The table lists the ionisation energy, band gap and electron affinity of 18 films that contain magnesium, calculated with PBE in GPAW.

\begin{tabular}{lrrrrr}
\hline
crystal & crystal structure & film & ionisation energy (eV) & band gap (eV) & electron affinity (eV) \\
\hline
NaMgAs(001) & P4/nmm & 7.2 Å & 3.02 & 1.04 & 2.0 \\
CsMgCl3(11-20) & – & 7 Å, Cl at the surface & 6.77 & 4.75 & 2.0 \\
KMgSb(100) & P4/nmm & 4.8 Å & 3.11 & 1.09 & 2.0 \\
MgH2(001) & rutile & 12.0 Å & 5.44 & 3.41 & 2.0 \\
CsMgICl2(11-20) & – & 7 Å, I at the surface & 5.96 & 3.46 & 2.5 \\
MgO(10-10) & wurtzite & 11.5 Å & 5.41 & 2.82 & 2.6 \\
SrMg2N2(11-20) & P-3m1 & 7.3 Å & 3.36 & 0.66 & 2.7 \\
Mg2SO(110) & P4/mmm & 4.9 Å & 5.96 & 3.03 & 2.9 \\
MgSnO3(0001) & – & 10 Å, Mg at the surface & 6.17 & 2.82 & 3.4 \\
Mg4Te3Se(010) & Cm & 11.3 Å & 5.85 & 2.48 & 3.4 \\
MgTe(10-10) & – & 12 Å, Te at the surface & 5.82 & 2.44 & 3.4 \\
Mg5CdO6(100) & C2/m & 9.2 Å & 4.42 & 1.02 & 3.4 \\
Mg3Si3Se2O7(001) & – & 7 Å, Se at the surface & 4.90 & 1.04 & 3.9 \\
MgZnO2(11-20) & R-3m & 4.6 Å & 4.36 & 0.24 & 4.1 \\
CaMgAl4Si4(11-20) & – & 8 Å, Mg at the surface & 4.32 & 0.15 & 4.2 \\
MgGeO3(001) & C2/m & 11.8 Å & 6.98 & 2.49 & 4.5 \\
MgZnF4(100) & – & 13 Å, F at the surface & 8.98 & 4.34 & 4.6 \\
MgTaNbO6(100) & P4\_2nm & 9.5 Å & 7.93 & 2.88 & 5.1 \\
\hline
\end{tabular}

The band gap ranges from 0.15 eV for CaMgAl4Si4(11-20) to 4.75 eV for CsMgCl3(11-20). Crystals with a larger band gap mostly have a higher ionisation energy as well.

MgH2(001) does not follow this tendency: its band gap is larger than that of MgGeO3(001) (3.41 eV compared with 2.49 eV), yet its ionisation energy is lower (5.44 eV compared with 6.98 eV). The same holds for NaMgAs(001) relative to MgZnO2(11-20): the band gap is larger for NaMgAs(001) (1.04 eV vs. 0.24 eV), whereas the ionisation energy is lower (3.02 eV vs. 4.36 eV).